**The maximum shift of a host atom and outward shift of the neighbours of point defects in crystals that contain arsenic**

Calculated maximum shift of a host atom and outward shift of the neighbours are given for 10 point defects in crystals that contain arsenic. The calculations were done with MACE-MPA-0 in MACE.

| crystal | crystal structure | defect | max. shift of a host atom (Å) | mean outward shift of neighbours (Å) |
|---|---|---|---|---|
| EuAgAs | P6_3/mmc | As vacancy, cell of 23 atoms | 0.84 | -0.84 |
| CdHgAsI | R3m | I-on-Hg antisite, cell of 28 atoms | 0.62 | 0.62 |
| W2As3 | C2/m | As-on-W antisite (6-fold site), cell of 30 atoms | 0.26 | 0.08 |
| AlIn2As3 | Imm2 | In-on-Al antisite, cell of 30 atoms | 0.16 | 0.15 |
| Ga6Sb3AsP2 | Pm | As-on-P antisite (site 1 of 2), cell of 24 atoms | 0.12 | 0.08 |
| Al2AsP | P3m1 | P-on-As antisite (site 2 of 3), cell of 48 atoms | 0.09 | -0.06 |
| AlGa3In2As6 | Cm | Al-on-As antisite (site 6 of 6), cell of 24 atoms | 0.08 | 0.02 |
| Al3As2P | I-4m2 | P-on-Al antisite (next to 4 As), cell of 30 atoms | 0.05 | -0.05 |
| AlGaSbAs | P3m1 | Ga-on-Al antisite, cell of 36 atoms | 0.03 | 0.02 |
| Al2GaIn2As5 | R3m | Ga-on-Al antisite (site 2 of 2), cell of 30 atoms | 0.02 | 0.02 |

Between maximum shift of a host atom and outward shift of the neighbours, no clear connection appears in this table.